This table lists 10 crystals that contain oxygen. For each one it gives the formation energy and minimum optical phonon frequency. All values were calculated with PBEsol in VASP.

| crystal | structure | formation energy (eV/atom) | min. optical phonon at Γ (cm⁻¹) |
|---|---|---|---|
| Li3NbO4 | I-42m | -2.466 | 245.25 |
| Mg2SiGeO6 | Cc | -2.577 | 131.26 |
| LaFeO3 | cubic perovskite | -2.498 | 110.94 |
| Hf2SnO6 | P-3m1 | -2.924 | 88.05 |
| KIO4 | I4_1/a | -0.833 | 64.33 |
| KTl2AsO4 | I-42m | -1.240 | 51.72 |
| HfHgCO | P3m1 | -0.594 | -36.42 |
| SrTi2PbO6 | Imm2 | -2.847 | -45.72 |
| HfTiO4 | P4/mmm | -3.234 | -305.85 |
| ScInO3 | cubic perovskite | -1.854 | -317.06 |

Which crystal has the highest formation energy? That's HfHgCO, at -0.594 eV/atom. The lowest belongs to HfTiO4, at -3.234 eV/atom. In this set of crystals, the formation energy and the minimum optical phonon frequency don't show a clear connection.

A quick word on the phonon table. We write imaginary frequencies as negative numbers. If you see one, the structure is not stable as it stands.